**A table of densities of states near the Fermi level for crystals of space group P2/m**

Here are the densities of states near the Fermi level I calculated for 8 crystals of space group P2/m, using LDA as implemented in VASP. The geometries come from an earlier relaxation with r2SCAN, not from these calculations. The column with the mean atomic mass needs no calculation, as it is fixed by the formula.

```
crystal,mean atomic mass (u),DOS within 0.2 eV of the Fermi level (states/eV per atom)
VCuI2F,77,0.71
VCuBr2F,59,0.62
VCuCl2F,41,0.54
SrNb2C2,59,0.54
CoNiAu2Sn4,123,0.50
TaMo3N4,66,0.48
WMo3N4,66,0.46
Zn2PbN2,73,0.22
```

Of all the crystals in the table, VCuI2F has the highest density of states near the Fermi level, at 0.71 states/eV per atom, while Zn2PbN2 has the lowest, at 0.22 states/eV per atom. The mean atomic mass and the density of states near the Fermi level do not seem to be connected in any obvious way here. Take VCuCl2F 0.54 states/eV per atom, VCuBr2F 0.62 states/eV per atom, VCuI2F 0.71 states/eV per atom, where one element moves down its group and the rest stay the same. The density of states near the Fermi level goes up at every step.